The minimum direct gap, volume per atom and effective electron mass in this table were calculated for 17 crystals that contain iodine with rev-vdW-DF2. The calculations were run in VASP.

```json
[
  {"crystal": "SI2", "structure": "rutile", "minimum direct gap (eV)": 0.966, "volume per atom (Å³)": 36.952, "electron mass (mₑ)": 0.4},
  {"crystal": "SnPbI4", "structure": "P2/m", "minimum direct gap (eV)": 1.847, "volume per atom (Å³)": 41.564, "electron mass (mₑ)": 0.3},
  {"crystal": "GeSnI2Br2", "structure": "R3m", "minimum direct gap (eV)": 1.734, "volume per atom (Å³)": 34.748, "electron mass (mₑ)": 0.4},
  {"crystal": "SnPb2I6", "structure": "P3m1", "minimum direct gap (eV)": 1.919, "volume per atom (Å³)": 41.904, "electron mass (mₑ)": 0.3},
  {"crystal": "In2ICl", "structure": "Amm2", "minimum direct gap (eV)": 1.259, "volume per atom (Å³)": 33.684, "electron mass (mₑ)": 0.3},
  {"crystal": "GeBi2Sb2I2", "structure": "R-3m", "minimum direct gap (eV)": 0.303, "volume per atom (Å³)": 33.541, "electron mass (mₑ)": 0.1},
  {"crystal": "SbSI", "structure": "Pnma", "minimum direct gap (eV)": 1.581, "volume per atom (Å³)": 29.657, "electron mass (mₑ)": 0.3},
  {"crystal": "BiSbS2I2", "structure": "Pmn2_1", "minimum direct gap (eV)": 1.611, "volume per atom (Å³)": 30.176, "electron mass (mₑ)": 0.3},
  {"crystal": "K2CdI2F2", "structure": "P4/mmm", "minimum direct gap (eV)": 2.533, "volume per atom (Å³)": 30.508, "electron mass (mₑ)": 0.4},
  {"crystal": "SI", "structure": "Aea2", "minimum direct gap (eV)": 1.359, "volume per atom (Å³)": 31.550, "electron mass (mₑ)": 0.7},
  {"crystal": "TeI4", "structure": "I4_1/amd", "minimum direct gap (eV)": 1.400, "volume per atom (Å³)": 41.670, "electron mass (mₑ)": 1.1},
  {"crystal": "BiIO", "structure": "P4/nmm", "minimum direct gap (eV)": 1.762, "volume per atom (Å³)": 24.741, "electron mass (mₑ)": 0.3},
  {"crystal": "HgAsI2N", "structure": "Amm2", "minimum direct gap (eV)": 1.243, "volume per atom (Å³)": 31.989, "electron mass (mₑ)": 0.8},
  {"crystal": "SeI2", "structure": "rutile", "minimum direct gap (eV)": 0.859, "volume per atom (Å³)": 40.709, "electron mass (mₑ)": 0.4},
  {"crystal": "AsI3", "structure": "R-3", "minimum direct gap (eV)": 1.957, "volume per atom (Å³)": 36.786, "electron mass (mₑ)": 0.5},
  {"crystal": "IF3", "structure": "Cmc2_1", "minimum direct gap (eV)": 1.786, "volume per atom (Å³)": 17.292, "electron mass (mₑ)": 2.9},
  {"crystal": "ZnI2", "structure": "R-3m", "minimum direct gap (eV)": 1.737, "volume per atom (Å³)": 32.129, "electron mass (mₑ)": 0.4}
]
```

For the crystals listed, the minimum direct gap and the volume per atom appear to be unrelated in any clear way. Among these crystals, SnPb2I6 has the largest volume per atom, at 41.904 Å³, and IF3 the smallest, at 17.292 Å³.

Among the 3 crystals that contain tin, the volume per atom averages 39.405 Å³, while the others average 32.242 Å³. Although their minimum direct gaps are close (1.734 eV for GeSnI2Br2, 1.762 eV for BiIO), the volumes per atom of GeSnI2Br2 and BiIO differ clearly: 34.748 Å³ against 24.741 Å³.